I computed the band gaps for 13 crystals with the cubic perovskite structure with TASK, using GPAW, and collect the results in the following table. The geometries come from a prior relaxation with PBE. The column of mean atomic mass needs no calculation, since the formula determines it.

| crystal | band gap (eV) | mean atomic mass (u) |
|---|---|---|
| PbZrO3 | 3.66 | 69 |
| MgAgF3 | 4.12 | 38 |
| SnPbO3 | 2.55 | 75 |
| BaZrO3 | 4.36 | 55 |
| CaTiO3 | 2.70 | 27 |
| PbTiO3 | 2.38 | 61 |
| HfPbO3 | 3.76 | 87 |
| SrTiO3 | 2.61 | 37 |
| BaTiO3 | 2.46 | 47 |
| MgTiO3 | 2.88 | 24 |
| MgTlH3 | 2.09 | 46 |
| SrSnO3 | 2.54 | 51 |
| LaAlO3 | 4.83 | 43 |

The mean atomic mass and the band gap do not appear to be related in any clear way here. In the series MgTiO3 2.88 eV, CaTiO3 2.70 eV, SrTiO3 2.61 eV, BaTiO3 2.46 eV, one element moves down its group and the band gap decreases every time.